# Volume per atom and density of states near the Fermi level of crystals that contain indium: calculated values

The table lists the volume per atom and density of states near the Fermi level of 13 crystals that contain indium, calculated with r2SCAN in the unnamed code.

| crystal | structure | volume per atom (Å³) | DOS within 0.2 eV of the Fermi level (states/eV per atom) |
|---|---|---|---|
| InBC | P6_3/mmc | 12.3 | 0.234 |
| Ti2InN | R3m | 14.3 | 0.554 |
| Hf2InC | P6_3/mmc | 17.6 | 0.230 |
| GaInP2 | R-3m | 18.7 | 0.502 |
| In2Ni | P4/mmm | 19.5 | 0.486 |
| LiInAuSn | F-43m | 20.4 | 0.426 |
| TaInS2 | P-6m2 | 20.9 | 0.341 |
| AlIn | Fd-3m | 21.7 | 0.447 |
| InAu2Sn | P-6m2 | 22.5 | 0.295 |
| In4AgAu | P4/mmm | 23.8 | 0.358 |
| Ca2In3As3 | P4mm | 24.3 | 0.291 |
| LaInAu | P-62m | 25.4 | 0.441 |
| NaIn2 | cubic Laves | 27.3 | 0.461 |

The values gave no indication of a clear link between the density of states near the Fermi level and the volume per atom. Of the crystals listed, NaIn2 had the largest volume per atom (27.3 Å³) and InBC the smallest (12.3 Å³).